**Films with (010) faces: calculated surface energy and mean nearest-neighbour distance**

Collected here are the surface energy and mean nearest-neighbour distance of 16 films with (010) faces. None of the values is taken from experiment, since each was obtained in a MACE-MPA-0 calculation with MACE 0.3.16.

| crystal | crystal structure | film | surface energy (J/m²) | mean nearest-neighbour distance (Å) |
|---|---|---|---|---|
| Hg(010) | bcc | 16.9 Å | 0.087 | 3.38 |
| MgZn2CdO4(010) | Cm | 8.4 Å | 0.874 | 1.98 |
| ScAlGaN3(010) | Imm2 | 6.5 Å | 0.890 | 2.07 |
| NiPdGe2(010) | P2_1/m | 3.5 Å | 0.894 | 2.38 |
| Au2O3(010) | Fdd2 | 12.8 Å | 0.957 | 2.00 |
| CoNiCuSn(010) | P2_1/m | 8.6 Å | 1.152 | 2.52 |
| Al5CoNi(010) | Cm | 7.0 Å | 1.238 | 2.43 |
| NiCu5(010) | C2/m | 5.4 Å | 1.529 | 2.51 |
| ScTaO4(010) | P-1 | 5.1 Å | 1.631 | 1.92 |
| AlNi2As(010) | Pmn2_1 | 10.8 Å | 1.725 | 2.37 |
| TiVSi4(010) | Amm2 | 7.0 Å | 1.943 | 2.45 |
| Hf3CoPd2Ge3(010) | Amm2 | 11.8 Å | 1.954 | 2.57 |
| Li2ZrO3(010) | C2/c | 4.5 Å | 2.269 | 2.05 |
| TaFeP(010) | Pnma | 7.1 Å | 2.511 | 2.33 |
| VMnBe(010) | Ama2 | 11.6 Å | 2.551 | 2.32 |
| WMo4C5(010) | Amm2 | 14.5 Å | 3.342 | 2.16 |

Of all the crystals listed, Hg(010) shows the largest mean nearest-neighbour distance (3.38 Å) and ScTaO4(010) the smallest (1.92 Å). Across this table, the mean nearest-neighbour distance and the surface energy show no clear relation to each other.